For 8 crystals that contain tin, the density, volume per atom and formation energy were calculated with r2SCAN+D3(BJ)+SOC using the unnamed code, and the table gives the results. Unlike the other columns, the mean atomic mass follows directly from the formula.

```
crystal              density (g/cm³)  volume per atom (Å³)  formation energy (eV/atom)  mean atomic mass (u)
CdCu2SnSe4 (I-42m)               5.8                 24.12                       -0.43                    84
CdCu2SnSe3S (Cm)                 5.6                 23.25                       -0.46                    78
CdCu2SnSe2S2 (Fmm2)              5.4                 22.41                       -0.50                    73
CdCu2SnSeS3 (Cm)                 5.1                 21.61                       -0.54                    67
CdCu2SnS4 (I-42m)                4.8                 20.83                       -0.58                    61
Sn3N4 (P6_3/m)                   5.9                 16.50                        0.17                    59
Sn3N4 (I-43d)                    6.7                 14.65                        0.17                    59
Sn3N4 (Fd-3m)                    7.5                 13.05                        0.01                    59
```

The highest density in the table belongs to Sn3N4 (Fd-3m), at 7.5 g/cm³, and the lowest to CdCu2SnS4, at 4.8 g/cm³. Crystals with a higher formation energy mostly have a higher density as well. The tendency fails for Sn3N4 (P6_3/m) and Sn3N4 (Fd-3m). Although Sn3N4 (P6_3/m) has the higher formation energy, 0.17 eV/atom against 0.01 eV/atom, its density of 5.9 g/cm³ is lower than the 7.5 g/cm³ of Sn3N4 (Fd-3m). Split by whether they contain cadmium, the crystals differ in mean density: 5.3 g/cm³ for those 5, 6.7 g/cm³ for the others. Some of these crystals exist only on paper, and calculations of this kind do not show which can be made.